The formation energy, volume per atom, density and lattice parameter c of crystals of space group I-42d that contain antimony

The table below lists the formation energy, volume per atom, density and lattice parameter c of 7 crystals of space group I-42d that contain antimony. I calculated all values with HSE06 in VASP.

<table>
<tr><th>crystal</th><th>formation energy (eV/atom)</th><th>volume per atom (Å³)</th><th>density (g/cm³)</th><th>c (Å)</th></tr>
<tr><td>CuSbN2</td><td>0.57</td><td>13.373</td><td>6.62</td><td>9.346</td></tr>
<tr><td>ZnSiSb2</td><td>−0.03</td><td>27.531</td><td>5.08</td><td>11.937</td></tr>
<tr><td>CdSiSb2</td><td>0.00</td><td>30.206</td><td>5.28</td><td>12.039</td></tr>
<tr><td>MgGeSb2</td><td>−0.13</td><td>31.301</td><td>4.52</td><td>12.159</td></tr>
<tr><td>ZnGeSb2</td><td>−0.07</td><td>28.630</td><td>5.53</td><td>12.167</td></tr>
<tr><td>ZnSnSb2</td><td>−0.12</td><td>31.541</td><td>5.63</td><td>12.664</td></tr>
<tr><td>CdSnSb2</td><td>−0.09</td><td>34.748</td><td>5.67</td><td>12.985</td></tr>
</table>

The highest formation energy in the table belongs to CuSbN2, at 0.57 eV/atom, and the lowest to MgGeSb2, at −0.13 eV/atom. As a tendency, the volume per atom falls as the formation energy rises in this table. The tendency does not hold for CdSnSb2 and MgGeSb2. The formation energy of CdSnSb2 is −0.09 eV/atom and that of MgGeSb2 is −0.13 eV/atom, but the volume per atom of CdSnSb2, 34.748 Å³, is larger than the 31.301 Å³ of MgGeSb2. For ZnSiSb2 −0.03 eV/atom, ZnGeSb2 −0.07 eV/atom, ZnSnSb2 −0.12 eV/atom, where one element is replaced by the next heavier member of its group, the formation energy goes down every time.